I ran PBE+U calculations in VASP for 18 crystals that contain aluminium, and the table collects the resulting formation energy, volume per atom and maximum atomic spin moment. The mean atomic mass is not a result of the calculations. I read it off the formula.

| crystal | formation energy (eV/atom) | volume per atom (Å³) | mean atomic mass (u) | max. spin moment of an atom (μB) |
|---|---|---|---|---|
| Sr2MnAl3O8 (P2_1) | −3.14 | 14.3 | 31 | 3.77 |
| Ba2Gd3Al9 (R3m) | −0.37 | 23.9 | 71 | 7.02 |
| Na2Cr2Al2O7 (Cc) | −2.45 | 13.8 | 24 | 2.95 |
| Al2FeSbO6 (R3) | −2.41 | 10.7 | 33 | 4.26 |
| Eu6Al22Sn (Fm-3m) | −0.16 | 21.9 | 56 | 6.75 |
| Gd2Al2Ga8Os3 (P4/mbm) | −0.40 | 17.3 | 100 | 6.90 |
| EuAl2Ge2O8 (P-3) | −2.87 | 15.1 | 37 | 6.74 |
| ZnCrAlO4 (Imma) | −2.64 | 10.3 | 30 | 2.94 |
| GdAlPd2 (Pnma) | −0.89 | 19.0 | 99 | 6.93 |
| MgMnAlO4 (Imma) | −2.84 | 10.4 | 24 | 3.84 |
| AlTlCoF6 (P321) | −2.82 | 14.1 | 45 | 2.82 |
| SrAl2Fe2O7 (C2/c) | −2.70 | 14.5 | 30 | 4.22 |
| Gd2Mg2AlSi4 (Cmce) | −0.33 | 19.7 | 56 | 6.91 |
| CsAlNiF6 (Imma) | −3.26 | 14.8 | 37 | 1.85 |
| Sr2VAlO5 (Ima2) | −3.14 | 13.6 | 37 | 1.85 |
| VAl2Co3O8 (R-3m) | −2.30 | 10.2 | 29 | 2.71 |
| Gd3AlO6 (Cmc2_1) | −3.77 | 14.0 | 59 | 6.84 |
| VMnAlO4 (Imma) | −2.73 | 10.9 | 28 | 4.57 |

I find Eu6Al22Sn and EuAl2Ge2O8 close in maximum atomic spin moment (6.75 μB and 6.74 μB) but well apart in volume per atom (21.9 Å³ and 15.1 Å³). Crystals with a larger maximum atomic spin moment mostly turn out to have a larger volume per atom as well. The rule does not hold for Al2FeSbO6 compared with CsAlNiF6. Its maximum atomic spin moment is larger (4.26 μB versus 1.85 μB), but its volume per atom is smaller (10.7 Å³ versus 14.8 Å³). Averaging the maximum atomic spin moment gives 6.92 μB for the 5 crystals that contain gadolinium and 3.79 μB for all the others.